Computed band gap, electron affinity and ionisation energy, films with (001) faces

The table below lists the band gap, electron affinity and ionisation energy of 9 films with (001) faces, which we calculate with r2SCAN in VASP 6.6.1. All structures come from a prior relaxation with PBE.

| crystal | crystal structure | film | band gap (eV) | electron affinity (eV) | ionisation energy (eV) |
|---|---|---|---|---|---|
| PbS(001) | rock salt | 12.0 Å | 1.69 | 3.0 | 4.7 |
| Ta3N5(001) | Cmcm | 20.7 Å | 1.56 | 3.4 | 5.0 |
| KSbS2(001) | C2/c | 5.9 Å | 1.74 | 3.3 | 5.1 |
| AlPO4(001) | P2_1 | 9.0 Å | 4.31 | 3.9 | 8.2 |
| Si3Ge(001) | C2/m | 6.7 Å, H-capped | 1.90 | 3.4 | 5.3 |
| LuN(001) | rock salt | 11.8 Å | 0.63 | 2.9 | 3.5 |
| HfTiO4(001) | P2/c | 10.2 Å | 2.61 | 3.7 | 6.3 |
| PtSb2(001) | Pa-3 | 13.1 Å | 0.15 | 4.6 | 4.8 |
| PtSiS(001) | P2_13 | 11.7 Å | 0.73 | 4.9 | 5.7 |

Crystals with a higher ionisation energy mostly have a larger band gap as well. One departure is seen for PtSiS(001), whose ionisation energy of 5.7 eV is higher than the 4.7 eV of PbS(001), while its band gap of 0.73 eV is smaller than the 1.69 eV of PbS(001). The band gap ranges from 0.15 eV for PtSb2(001) to 4.31 eV for AlPO4(001).